For 8 point defects in crystals that contain gallium, the distance to the site's neighbours and maximum gap near the Fermi level listed here were calculated with PBEsol, using the unnamed plane-wave code.

```
crystal   crystal structure                      defect  mean distance to neighbours (Å)  max. gap near the Fermi level (eV)
GaAlP2                  R3m  In-doped, cell of 28 atoms                           2.5436                                0.61
GaCuS2                I-42d  Pb-doped, cell of 32 atoms                           2.7378                                0.48
AlGa3O6                  R3                    4.76% Ge                           1.9558                                3.11
AlGaInP3               P3m1  Hg-doped, cell of 24 atoms                           2.5119                                0.93
GaN                wurtzite   V-doped, cell of 48 atoms                           1.9570                                2.05
ZnGa2S4               P-42m  Cd-doped, cell of 28 atoms                           2.4870                                1.93
GaP             zinc blende                    12.5% Na                           2.7688                                0.99
Ga2Se3               I4_1md  Bi-doped, cell of 40 atoms                           2.7168                                0.95
```

Across the table, the distance to the site's neighbours is largest for GaP with 12.5% Na (2.7688 Å) and smallest for AlGa3O6 with 4.76% Ge (1.9558 Å). As a rule, the maximum gap near the Fermi level tends to be smaller where the distance to the site's neighbours is larger. One exception is GaP with 12.5% Na: its distance to the site's neighbours is larger than that of In-doped GaAlP2 (2.7688 Å against 2.5436 Å), yet its maximum gap near the Fermi level, 0.99 eV, is larger than that of In-doped GaAlP2, 0.61 eV. Despite almost equal distances to the site's neighbours, 1.9558 Å for AlGa3O6 with 4.76% Ge and 1.9570 Å for V-doped GaN, the two differ clearly in maximum gap near the Fermi level: 3.11 eV against 2.05 eV.